### Computed minimum direct gap and effective hole mass for crystals that contain germanium

The minimum direct gap and effective hole mass of 8 crystals that contain germanium were calculated with MS2 in GPAW, and the results are collected in the following table. The calculations were performed on structures relaxed beforehand with rev-vdW-DF2. The mean atomic mass is not a result of the calculations but follows directly from the chemical formula.

```
crystal	structure	minimum direct gap (eV)	hole mass (mₑ)	mean atomic mass (u)
GeSnSe2	Pmc2_1	1.0	0.41	87.32
GeSe	Pnma	1.0	0.35	75.80
GeSnO2	Pmc2_1	1.7	0.54	55.83
Ge4TeSeS2	Pm	0.7	0.62	70.15
Ge5Sn3TeSe7	Pm	0.6	0.34	87.48
ScGe2SbS5	P3m1	0.9	0.95	52.48
Ge5O6	P2_1/c	2.3	0.91	41.74
GeSnS2	Pmc2_1	1.3	0.54	63.86
```

Effective hole mass and mean atomic mass are negatively correlated in this set: crystals whose effective hole mass is larger mostly have a lower mean atomic mass. Ge4TeSeS2 and GeSnO2 run counter to this tendency. With 0.62 mₑ, Ge4TeSeS2 has a larger effective hole mass than GeSnO2 with 0.54 mₑ, but a higher mean atomic mass: 70.15 u compared with 55.83 u. For the crystals that contain selenium, 4 in number, the effective hole mass averages 0.43 mₑ. The others average 0.73 mₑ.